Calculated values of volume per atom and minimum direct gap for 11 crystals of three elements follow. Method: PBE. Program: VASP.

```
crystal,structure,volume per atom (Å³),minimum direct gap (eV)
HfCdSb2,P3m1,30.42,0.24
Pb2SeS,Pmmm,28.61,0.40
AgBS2,R3m,16.71,0.59
Al4GaP5,R3m,20.86,2.09
TiSnO4,Pmma,27.09,2.67
Mg2SeS,Cm,24.89,2.77
YNbO4,Pmc2_1,12.48,2.98
BaMgF4,R-3m,15.45,5.55
YScF6,P-3m1,13.70,5.74
AlNO4,I-4,11.35,6.20
LiPF6,R-3,11.77,7.53
```

- HfCdSb2 has the largest volume per atom in the table (30.42 Å³), AlNO4 the smallest volume per atom (11.35 Å³).
- Where the minimum direct gap is larger, the volume per atom is mostly smaller.
- TiSnO4 and AgBS2 run against the tendency. TiSnO4 has the larger minimum direct gap, 2.67 eV against 0.59 eV, yet the larger volume per atom, 27.09 Å³ against 16.71 Å³.